# Single layers: band gap and mean nearest-neighbour distance

Using VASP 6.6.1 at the SCAN level, we calculated the band gap and mean nearest-neighbour distance of 18 single layers. The values are listed below.

| crystal | band gap (eV) | mean nearest-neighbour distance (Å) |
|---|---|---|
| BN | 5.2 | 1.4423 |
| AlN | 3.4 | 1.7898 |
| GaN | 2.6 | 1.8387 |
| SnO2 | 3.3 | 2.0931 |
| BeAl2S4 | 2.2 | 2.2285 |
| CaAl2S4 | 2.3 | 2.2894 |
| CaO | 2.9 | 2.3381 |
| MoS2 | 1.7 | 2.4000 |
| W3Se4S2 | 1.8 | 2.4495 |
| W3Se5S | 1.7 | 2.4629 |
| Mo2Te2SeS | 1.4 | 2.5235 |
| ZrHfS4 | 1.5 | 2.5383 |
| GaTe | 1.7 | 2.5440 |
| MoTe2 | 1.3 | 2.7079 |
| Sc2Te2Se | 1.1 | 2.7917 |
| InBiTeSe2 | 1.0 | 2.8450 |
| PbCl2 | 3.4 | 2.8993 |
| Bi2Sb2Te4SeS | 0.8 | 2.9642 |

On the whole, the mean nearest-neighbour distance is smaller where the band gap is larger. PbCl2 and MoS2 go against this tendency. The band gap is larger for PbCl2 (3.4 eV) than for MoS2 (1.7 eV), whereas the mean nearest-neighbour distance of PbCl2, 2.8993 Å, is larger than that of MoS2, 2.4000 Å. Of the crystals in the table, 3 contain nitrogen. Their mean band gap is 3.7 eV, whereas that of the rest is 1.9 eV.